For 11 crystals that contain tellurium, the minimum direct gaps were calculated with PBEsol, using FLEUR, and the results are collected in the following table. The geometries were not optimised in this step, having previously been relaxed with PBE+D3(BJ). The column of mean atomic mass is obtained from the formula of each crystal rather than from the calculations.

```
crystal    structure  minimum direct gap (eV)  mean atomic mass (u)
HgTe          P3_221                    0.589                164.09
WTeSe         P6_3mc                    1.379                130.14
InTe        P6_3/mmc                    0.234                121.21
WTeS          P6_3mc                    1.437                114.50
Mo2Te3Se        P3m1                    0.925                108.95
InSbTeSe2        R3m                    0.925                104.42
MoTeSe        P6_3mc                    1.294                100.84
W2TeS3          P3m1                    1.111                 98.58
Ga2TeSe         P3m1                    0.242                 86.50
Ga2TeSe          R3m                    0.223                 86.50
MoTeS         P6_3mc                    1.269                 85.20
```

No clear relation between the minimum direct gap and the mean atomic mass is evident in this table. The mean minimum direct gap is 1.309 eV among the 3 crystals that contain tungsten and 0.713 eV among those that do not.